### Table of shear modulus, Poisson's ratio, formation energy and Debye temperature for crystals of three elements

For 12 crystals of three elements, shear modulus, Poisson's ratio, formation energy and Debye temperature were calculated with MACE-MPA-0 using MACE. The results are given below.

| crystal | shear modulus (GPa) | Poisson's ratio | formation energy (eV/atom) | elastic Debye temperature (K) |
|---|---|---|---|---|
| Ta2WB6 (R-3m) | 185.76 | 0.2057 | -0.4965 | 610.44 |
| Hf3Ta5N8 (Amm2) | 161.36 | 0.2879 | -1.3358 | 495.46 |
| TiTaMo2 (Cmm2) | 66.78 | 0.3504 | -0.0555 | 330.54 |
| Y3InO6 (Pc) | 56.86 | 0.3216 | -3.1466 | 438.67 |
| HfNiSi2 (P4/mmm) | 56.81 | 0.3534 | -0.4397 | 355.47 |
| La3AlO6 (Cm) | 52.53 | 0.2701 | -3.4079 | 397.75 |
| NbCu6Mo (P4/mmm) | 41.02 | 0.3945 | 0.2356 | 305.19 |
| LiInSe2 (I4_1/amd) | 20.72 | 0.2504 | -0.7695 | 234.65 |
| In2TeSe (P4/mmm) | 15.70 | 0.3269 | -0.1268 | 172.14 |
| LaYSe3 (P3m1) | 12.64 | 0.3897 | -1.8615 | 168.73 |
| InAgSb2 (P-6m2) | 8.46 | 0.4220 | 0.0649 | 122.57 |
| CsIBr2 (R-3m) | 3.77 | 0.3476 | -1.1772 | 92.00 |

The highest shear modulus in the table belongs to Ta2WB6 (185.76 GPa), the lowest to CsIBr2 (3.77 GPa). Crystals with a higher shear modulus mostly have a higher Debye temperature as well.

The tendency does not hold for TiTaMo2 compared with La3AlO6. Although the shear modulus of TiTaMo2 is higher (66.78 GPa against 52.53 GPa), its Debye temperature, 330.54 K, is lower than the 397.75 K of La3AlO6. Mean shear modulus: 137.97 GPa for the 3 crystals that contain tantalum, 29.83 GPa for the remaining crystals.